# Debye temperature, density and longitudinal speed of sound for crystals of space group P1: calculated values

We computed Debye temperature, density and longitudinal speed of sound with PET-OMAD-S in UPET 0.3.1 for 11 crystals of space group P1, and the table gives the results.

\begin{tabular}{lrrr}
\hline
crystal & elastic Debye temperature (K) & density (g/cm³) & longitudinal speed of sound (km/s) \\
\hline
Mg3ZnSi4N8 & 814.19 & 3.6 & 9.42 \\
Zr2HfSi3N8 & 535.58 & 5.7 & 6.63 \\
ZrHf2Si3N8 & 482.13 & 6.6 & 6.09 \\
Si8GeSn & 439.28 & 3.2 & 6.52 \\
Al3Ga2InAs4P2 & 338.49 & 4.2 & 5.22 \\
Al5GaIn6As2P10 & 336.62 & 4.0 & 5.34 \\
Ga4In2SbAs3P2 & 282.44 & 5.2 & 4.45 \\
GaAg2BSeS3 & 262.21 & 5.2 & 4.39 \\
AlGaIn2S6 & 251.41 & 3.6 & 3.70 \\
K3NaH4S4 & 155.75 & 1.4 & 2.99 \\
Te5Se & 144.73 & 6.6 & 2.56 \\
\hline
\end{tabular}

If we split the table, the 3 crystals that contain sulfur average 3.4 g/cm³ in density, the remaining ones 4.9 g/cm³. In this table, the density and the Debye temperature show no clear relation to each other.